The table lists minimum direct gap, surface energy, mean nearest-neighbour distance and ionisation energy for 10 films that contain oxygen. We compute all values with r2SCAN in the unnamed code.

```
crystal           crystal structure    film  minimum direct gap (eV)  surface energy (J/m²)  mean nearest-neighbour distance (Å)  ionisation energy (eV)
SrNiO3(10-10)                P6_3mc  13.9 Å                      1.8                  0.720                                2.006                     4.5
SiGeO4(010)                  P2_1/c   4.4 Å                      4.0                  1.178                                1.732                     9.1
ZrHfO4(100)                    P2_1  10.2 Å                      4.0                  1.804                                2.036                     7.5
LuTaO4(010)                      Pc  15.1 Å                      4.2                  1.093                                1.967                     7.6
MgHfIn2O6(11-20)              P-3m1   7.0 Å                      2.3                  0.911                                2.032                     6.0
Li2O(010)                      Pnma   7.7 Å                      3.1                  0.938                                1.870                     4.1
Ca2Ge3O8(110)                  C2/m   5.1 Å                      3.8                  0.896                                1.839                     7.2
Al2O3(11-20)                   R-3c   9.6 Å                      4.0                  2.265                                1.821                     7.2
HfO2(100)                  P4_2/nmc  10.8 Å                      4.4                  1.269                                2.026                     6.1
TaVO5(100)                   Pmn2_1   7.5 Å                      2.4                  0.522                                1.746                     7.2
```

We see a general tendency for a higher surface energy to go with a larger minimum direct gap. ZrHfO4(100) and LuTaO4(010) do not fit the tendency. With the higher surface energy (1.804 J/m² against 1.093 J/m²), ZrHfO4(100) still has the smaller minimum direct gap (4.0 eV against 4.2 eV). A close match in surface energy (0.911 J/m² for MgHfIn2O6(11-20), 0.896 J/m² for Ca2Ge3O8(110)) goes with a clear difference in minimum direct gap (2.3 eV against 3.8 eV). Among these crystals, HfO2(100) shows the largest minimum direct gap (4.4 eV), while SrNiO3(10-10) shows the smallest (1.8 eV).